## Table of mean nearest-neighbour distance, density and minimum direct gap for crystals of space group P-6m2

For 19 crystals of space group P-6m2 the calculated mean nearest-neighbour distance, density and minimum direct gap are given below. The calculations used optB88-vdW and were run in CP2K. The mean atomic mass needs no calculation, since it follows from the formula of each crystal.

| crystal | mean atomic mass (u) | mean nearest-neighbour distance (Å) | density (g/cm³) | minimum direct gap (eV) |
|---|---|---|---|---|
| WMoTe4 | 132 | 2.7675 | 8.022 | 0.82 |
| WMoTe2Se2 | 115 | 2.6628 | 7.989 | 0.59 |
| WMoS4 | 68 | 2.4228 | 6.182 | 1.45 |
| ZnPbTe2 | 132 | 2.8264 | 5.539 | 0.70 |
| Mo2SeS3 | 61 | 2.4470 | 5.354 | 0.84 |
| LuPbAsI2 | 142 | 3.0730 | 5.269 | 0.93 |
| ZnPbS2 | 84 | 2.5018 | 4.898 | 0.56 |
| ScPbAsI2 | 116 | 3.0198 | 4.622 | 0.90 |
| YPbAsI2 | 125 | 3.0975 | 4.589 | 0.75 |
| ZnCdSeS | 72 | 2.4932 | 4.434 | 0.97 |
| ScZn2S3F | 42 | 2.4327 | 4.325 | 1.68 |
| ZnSnSeS | 74 | 2.5347 | 4.009 | 0.88 |
| ZnSnS2 | 62 | 2.4678 | 3.652 | 0.70 |
| B2AsN | 28 | 1.7632 | 3.373 | 0.63 |
| GaBPN | 31 | 1.8601 | 3.331 | 0.96 |
| Ca5ZnO6 | 30 | 2.2433 | 3.140 | 2.40 |
| Ca2AsBr | 59 | 2.9343 | 2.930 | 1.17 |
| Mg4As2Se | 47 | 2.5707 | 2.727 | 0.39 |
| BP | 21 | 1.8547 | 2.124 | 0.87 |

The largest mean nearest-neighbour distance in the table belongs to YPbAsI2 (3.0975 Å), the smallest to B2AsN (1.7632 Å). Broadly, a higher mean atomic mass comes with a larger mean nearest-neighbour distance in this table, although the pattern is not strict. Compare ZnPbS2 and Ca2AsBr: mean atomic mass 84 u and 59 u, mean nearest-neighbour distance 2.5018 Å and 2.9343 Å. Here the crystal with the higher mean atomic mass has the smaller mean nearest-neighbour distance, against the trend.